Lattice parameter a and band gap for crystals with the zinc-blende structure

Here are lattice parameter a and band gap for 12 crystals with the zinc-blende structure. The calculations used optB86b-vdW and were carried out in VASP. The column of mean atomic mass comes from the chemical formula alone.

| crystal | mean atomic mass (u) | a (Å) | band gap (eV) |
|---|---|---|---|
| BeS | 20.5 | 4.868 | 3.144 |
| ZrTe | 109.4 | 6.473 | 0.000 |
| InN | 64.4 | 5.021 | 0.000 |
| CuBr | 71.7 | 5.664 | 0.458 |
| CdTe | 120.0 | 6.556 | 0.563 |
| GaN | 41.9 | 4.521 | 1.673 |
| SnAs | 96.8 | 6.404 | 0.000 |
| SiC | 20.0 | 4.374 | 1.406 |
| InSb | 118.3 | 6.577 | 0.000 |
| SiGe | 50.4 | 5.567 | 0.587 |
| TaC | 96.5 | 4.819 | 0.000 |
| BAs | 42.9 | 4.809 | 1.200 |

The lattice parameter a ranges from 4.374 Å for SiC to 6.577 Å for InSb. Where the mean atomic mass is higher, the lattice parameter a is usually larger too. TaC and SiGe run against this tendency. The mean atomic mass of TaC is higher, at 96.5 u against 50.4 u. Yet its lattice parameter a is smaller, at 4.819 Å against 5.567 Å. SnAs and TaC share almost the same mean atomic mass: 96.8 u against 96.5 u. Their lattice parameter a differs clearly: 6.404 Å against 4.819 Å.